### Crystals that contain gallium: computed c-axis lattice thermal conductivity at 300 K and Young's modulus

PBEsol calculations with the unnamed plane-wave code were performed for 7 crystals that contain gallium, and the resulting c-axis lattice thermal conductivity at 300 K and Young's modulus are given in the table.

```
crystal,structure,c-axis lattice thermal conductivity at 300 K (W/(m K)),Young's modulus (GPa)
AlGa2In2Sb5,I-4m2,8,65
Al3Ga2InSb6,P3m1,9,68
Ga2InSbAs2,P3m1,6,76
Ga5Sb4As,R3m,16,80
Ga5InAs6,P3m1,11,94
Ga3SbAsP,P3m1,15,97
AlGaIn4N6,P3m1,37,166
```

A broad positive correlation between Young's modulus and c-axis lattice thermal conductivity at 300 K is observed, with a higher Young's modulus mostly going together with a higher c-axis lattice thermal conductivity at 300 K. This tendency is not followed by Ga2InSbAs2 and AlGa2In2Sb5. Although the Young's modulus of Ga2InSbAs2 is higher (76 GPa against 65 GPa), its c-axis lattice thermal conductivity at 300 K of 6 W/(m K) is lower than the 8 W/(m K) of AlGa2In2Sb5. Among the crystals listed, AlGaIn4N6 exhibits the highest Young's modulus, at 166 GPa, while AlGa2In2Sb5 exhibits the lowest, at 65 GPa.